Calculations with PBEsol, performed in GPAW, provide the maximum atomic spin moment and formation energy of 12 crystals of space group R3, which are shown in the table.

| crystal | max. spin moment of an atom (μB) | formation energy (eV/atom) |
|---|---|---|
| AlFeBi2S6 | 3.4 | -0.45 |
| NiCu2WO6 | 1.6 | -1.13 |
| MnFeBiSbO6 | 3.5 | -1.32 |
| LaInNi2O6 | 0.3 | -1.66 |
| ScFe2RuO6 | 3.5 | -1.71 |
| ScCrFeCoO6 | 3.9 | -1.91 |
| NbVMn2O6 | 4.3 | -1.98 |
| TiV2RuO6 | 1.6 | -2.14 |
| Sc2RuBiO6 | 0.8 | -2.21 |
| HfTiFeNiO6 | 3.6 | -2.23 |
| LaScFeBiO6 | 3.9 | -2.39 |
| MgTi2NiO6 | 1.5 | -2.57 |

The largest maximum atomic spin moment in the table belongs to NbVMn2O6 (4.3 μB), while LaInNi2O6 has the smallest (0.3 μB). Sorting the crystals by formation energy reveals no consistent pattern in their maximum atomic spin moment. Of the crystals listed, 6 contain iron. Their mean maximum atomic spin moment is 3.6 μB, while the mean for all others is 1.7 μB. Little separates Sc2RuBiO6 and HfTiFeNiO6 in formation energy (-2.21 eV/atom and -2.23 eV/atom), but their maximum atomic spin moment clearly differs, at 0.8 μB and 3.6 μB respectively.